Calculated formation energy, band gap and volume per atom for crystals of space group I-42m

Take 8 crystals of space group I-42m. Their formation energy, band gap and volume per atom were worked out with r2SCAN in VASP, and that is what the table shows. The mean atomic mass is just the formula worked out, not something the calculations produce. Some of these crystals exist only on paper, and calculations of this kind don't show whether all of them can be made.

| crystal | formation energy (eV/atom) | band gap (eV) | volume per atom (Å³) | mean atomic mass (u) |
|---|---|---|---|---|
| Cu2SiO4 | -1.64 | 0.5 | 11.43 | 31.3 |
| Cu2HgSiSe4 | -0.36 | 0.2 | 22.55 | 84.0 |
| MgAu2GeSe4 | -0.39 | 0.0 | 25.50 | 100.8 |
| RbV2BiO6 | -2.12 | 0.0 | 11.55 | 49.2 |
| CaCu2GeSe4 | -0.73 | 1.0 | 23.97 | 69.5 |
| SrNb2PbO6 | -2.69 | 0.0 | 13.22 | 57.7 |
| ZnCu2GeTe4 | -0.24 | 0.0 | 27.20 | 96.9 |
| Ag2HgSiTe4 | -0.14 | 0.2 | 31.57 | 119.4 |

Ag2HgSiTe4 comes out with the largest volume per atom in the table, 31.57 Å³, while Cu2SiO4 has the smallest, 11.43 Å³. The mean atomic mass and the volume per atom go the same way on the whole, in that the higher the one, the larger the other, as a rule rather than without fail. The tendency does not hold for every pair. Cu2HgSiSe4 has the higher mean atomic mass (84.0 u against 69.5 u for CaCu2GeSe4), yet its volume per atom of 22.55 Å³ is smaller than that of CaCu2GeSe4, at 23.97 Å³.